Effective electron mass and band gap of crystals of three elements, as calculated

For 7 crystals of three elements we calculated the effective electron mass and band gap with r2SCAN+D3(BJ) in the unnamed code, and the table collects the results. Before any of this, the structures had already been relaxed with r2SCAN. Unlike the other columns, the mean atomic mass is fixed by the formula alone.

| crystal | mean atomic mass (u) | electron mass (mₑ) | band gap (eV) |
|---|---|---|---|
| Si3SnO8 (C2) | 27.6 | 0.7 | 4.3 |
| BaSr3O8 (Immm) | 44.0 | 0.6 | 3.3 |
| Na3NbO8 (I-42m) | 24.2 | 2.5 | 3.2 |
| HfGeO4 (Pmn2_1) | 52.5 | 0.4 | 2.8 |
| Ti2N2O (Cmc2_1) | 27.9 | 0.9 | 2.4 |
| Na3V6N11 (P4bm) | 26.4 | 1.6 | 1.0 |
| CuAsS2 (Pnma) | 50.6 | 0.4 | 0.4 |

The effective electron mass and the mean atomic mass mostly pull in opposite directions here. Where the effective electron mass is larger, the mean atomic mass is usually lower. Not every pair fits. For Ti2N2O the effective electron mass is 0.9 mₑ and for Si3SnO8 it is 0.7 mₑ, so Ti2N2O is ahead there. Its mean atomic mass, however, is higher: 27.9 u for Ti2N2O, 27.6 u for Si3SnO8.